### Results for crystals that contain germanium: effective hole mass and minimum direct gap

Listed in the table are the effective hole mass and minimum direct gap of 8 crystals that contain germanium, computed with rSCAN using the GPAW 26.7.0 code. Keep in mind that a different method, rev-vdW-DF2, was used to relax the crystal structures before these calculations were done.

```
crystal     structure  hole mass (mₑ)  minimum direct gap (eV)
Ge2BiSbTe5       P3m1           0.054                     0.40
Ge4Te2SeS          Pm           0.203                     0.71
Ge4TeSeS2          Pm           0.517                     0.86
Ge3SnSe4           Pm           0.350                     1.02
Ge2PBr         Pmn2_1           0.429                     1.38
Ge3I4Br2        P-3m1           1.375                     1.48
Ge3Cl8         P2_1/c           1.414                     1.86
GeO              Pnma           0.507                     1.90
```

As a rule, though not without exceptions, the crystals whose effective hole mass is larger also have a larger minimum direct gap. Not every pair follows this pattern. Compare Ge4TeSeS2 and Ge2PBr: Ge4TeSeS2 has the larger effective hole mass, 0.517 mₑ to 0.429 mₑ, and still its minimum direct gap, 0.86 eV, is smaller than the 1.38 eV of Ge2PBr.

Compare Ge4TeSeS2 and GeO. Their effective hole mass is very similar, 0.517 mₑ against 0.507 mₑ, while the minimum direct gap is 0.86 eV for Ge4TeSeS2 and 1.90 eV for GeO. Taking the mean minimum direct gap of the 3 crystals that contain tellurium gives 0.66 eV, and the same mean for all the others gives 1.53 eV.